We look at 11 crystals of space group I4/mmm in this table. The columns hold the density, mean nearest-neighbour distance and minimum direct gap. Every value was calculated with VASP 6.6.1 using r2SCAN.

```
crystal      density (g/cm³)  mean nearest-neighbour distance (Å)  minimum direct gap (eV)
Hf2Pb3O7                10.2                                2.184                     2.49
BaAg2Se2                 6.8                                2.908                     1.28
Sr2HfO4                  6.5                                2.160                     4.43
Mg4Bi2O                  6.2                                2.415                     1.00
Zr2TiO6                  5.8                                2.156                     1.92
Sr2ZrO4                  5.1                                2.172                     3.89
Sr2TiO4                  5.0                                2.112                     2.61
Cs5Sr2Bi3                4.7                                3.798                     0.28
Ca2GeO4                  4.4                                1.990                     4.44
AlSe                     4.4                                2.478                     1.74
Cs2Pb2BrCl5              4.2                                3.083                     2.30
```

Start with the extremes. Cs5Sr2Bi3 has the largest mean nearest-neighbour distance in the table, at 3.798 Å. Ca2GeO4 has the smallest, at 1.990 Å. The minimum direct gap and the mean nearest-neighbour distance tend to move in opposite directions in this table. A crystal with a larger minimum direct gap will most often have a smaller mean nearest-neighbour distance. A few may break the pattern. The trend does not hold for every pair. Compare Cs2Pb2BrCl5 with Mg4Bi2O. The minimum direct gap of Cs2Pb2BrCl5 is 2.30 eV, that of Mg4Bi2O is 1.00 eV. But the mean nearest-neighbour distance of Cs2Pb2BrCl5 is larger, at 3.083 Å against 2.415 Å. A further case is Hf2Pb3O7 versus Zr2TiO6. Hf2Pb3O7 has the larger minimum direct gap, 2.49 eV compared with 1.92 eV. Even so, its mean nearest-neighbour distance is larger. It comes to 2.184 Å, while Zr2TiO6 has 2.156 Å. Here is a series: Sr2TiO4 2.112 Å, Sr2ZrO4 2.172 Å, Sr2HfO4 2.160 Å. Going down the group, the mean nearest-neighbour distance goes up at some steps and down at others.